For 7 crystals of the CsCl type that contain rhodium I ran PBE calculations in VASP. The table gives the resulting density and volume per atom. The mean atomic mass column comes straight from the formula.

\begin{tabular}{lrrr}
\hline
crystal & mean atomic mass (u) & density (g/cm³) & volume per atom (Å³) \\
\hline
RhOs & 146.57 & 16.7 & 14.55 \\
YRh & 95.91 & 7.9 & 20.22 \\
AlRh & 64.95 & 8.0 & 13.51 \\
RhSb & 112.34 & 10.2 & 18.28 \\
RhO & 59.45 & 9.4 & 10.50 \\
InRh & 108.86 & 10.7 & 16.97 \\
MgRh & 63.61 & 6.9 & 15.20 \\
\hline
\end{tabular}

- The density ranges from 6.9 g/cm³ for MgRh to 16.7 g/cm³ for RhOs.
- Crystals with a higher mean atomic mass mostly have a higher density too.
- YRh and RhO go against this. YRh has the higher mean atomic mass (95.91 u against 59.45 u), yet its density is lower: 7.9 g/cm³ against 9.4 g/cm³.
- YRh is less dense than RhO even though its atoms are heavier. They take up more room: 20.22 Å³ per atom against 10.50 Å³. Since density is mean atomic mass over volume per atom, that accounts for the difference.

PBE usually gives volumes slightly larger than measured, and so densities slightly too low.